## Computed maximum atomic spin moments of crystals of three elements

We calculated the maximum atomic spin moments of 8 crystals of three elements with HSE06, using the unnamed plane-wave code, and collected the results in the table below. All calculations used structures previously relaxed with PBE. Unlike the other columns, the mean atomic mass was derived from the formula rather than calculated.

| crystal | structure | mean atomic mass (u) | max. spin moment of an atom (μB) |
|---|---|---|---|
| Na2FeO4 | Cmcm | 23.69 | 1.49 |
| Mg3CuO4 | P2/m | 25.06 | 0.79 |
| MnZnO2 | P1 | 38.08 | 4.01 |
| Rb2RuF6 | P-3m1 | 42.89 | 1.24 |
| Nb3V2N5 | C2/m | 45.06 | 1.62 |
| Nb3Cr2N5 | C2/m | 45.27 | 2.44 |
| CrW2N3 | Cm | 76.95 | 2.67 |
| MgMnTe2 | P-4m2 | 83.61 | 4.47 |

A higher mean atomic mass was, as a rule, accompanied by a larger maximum atomic spin moment. The tendency did not hold for Nb3V2N5 compared with MnZnO2: with a higher mean atomic mass (45.06 u against 38.08 u), Nb3V2N5 had a smaller maximum atomic spin moment, 1.62 μB against 4.01 μB. The calculations placed MgMnTe2 at the top of the range in maximum atomic spin moment, with 4.47 μB, and Mg3CuO4 at the bottom, with 0.79 μB.